**Density and mean nearest-neighbour distance across a set of crystals of two elements**

SIESTA 5.4.2 was used with LDA to calculate density and mean nearest-neighbour distance. The calculations cover 7 crystals of two elements. The table below gives the results. Unlike the other values, the mean atomic mass requires no calculation. The formula determines it.

| crystal | structure | mean atomic mass (u) | density (g/cm³) | mean nearest-neighbour distance (Å) |
|---|---|---|---|---|
| Si3Ge | Cc | 39.2 | 3.5 | 2.3525 |
| ZnO | P4_2/mmc | 40.7 | 5.9 | 1.9790 |
| Ti3Sn | Cmcm | 65.6 | 6.4 | 2.7610 |
| RuGe2 | Cmce | 82.1 | 8.6 | 2.5129 |
| Ta3Al5 | P4/mmm | 84.7 | 9.0 | 2.7590 |
| TiW | Fd-3m | 115.9 | 12.5 | 2.7125 |
| NbW3 | R-3m | 161.1 | 17.0 | 2.7341 |

Sorting the table by density also sorts it by mean atomic mass. No crystal is out of place. For NbW3, the density is 17.0 g/cm³. No other crystal in the table reaches this value. At the other end, Si3Ge has the lowest density, 3.5 g/cm³.